Calculations with PW91 in FLEUR MaX-R8.1 were carried out for 12 crystals of two elements. The table lists the resulting effective electron mass and band gap. The crystal structures had been relaxed with PBE beforehand. No calculation was needed for the mean atomic mass, which followed from the formula.

| crystal | structure | electron mass (mₑ) | band gap (eV) | mean atomic mass (u) |
|---|---|---|---|---|
| AlH3 | R-3c | 0.31 | 2.148 | 7.5 |
| MgH2 | rutile | 0.48 | 3.749 | 8.8 |
| MgF2 | rutile | 0.53 | 6.858 | 20.8 |
| CaF2 | fluorite | 0.55 | 7.169 | 26.0 |
| GaN | wurtzite | 0.16 | 1.716 | 41.9 |
| CdF2 | rutile | 0.43 | 2.915 | 50.1 |
| SrO | rock salt | 0.53 | 3.335 | 51.8 |
| Li3Bi | P6_3/mmc | 0.28 | 0.460 | 57.4 |
| SnC | wurtzite | 0.08 | 0.778 | 65.4 |
| MgTe | wurtzite | 0.17 | 2.356 | 76.0 |
| BaO | rock salt | 0.52 | 2.141 | 76.7 |
| ZnTe | wurtzite | 0.08 | 1.057 | 96.5 |

A mean effective electron mass of 0.50 mₑ was found for the 3 crystals that contain fluorine, compared with 0.29 mₑ for the remainder. A larger effective electron mass mostly went together with a larger band gap. The trend did not hold for Li3Bi compared with GaN. Although Li3Bi had the larger effective electron mass (0.28 mₑ versus 0.16 mₑ), its band gap (0.460 eV) was smaller than that of GaN (1.716 eV).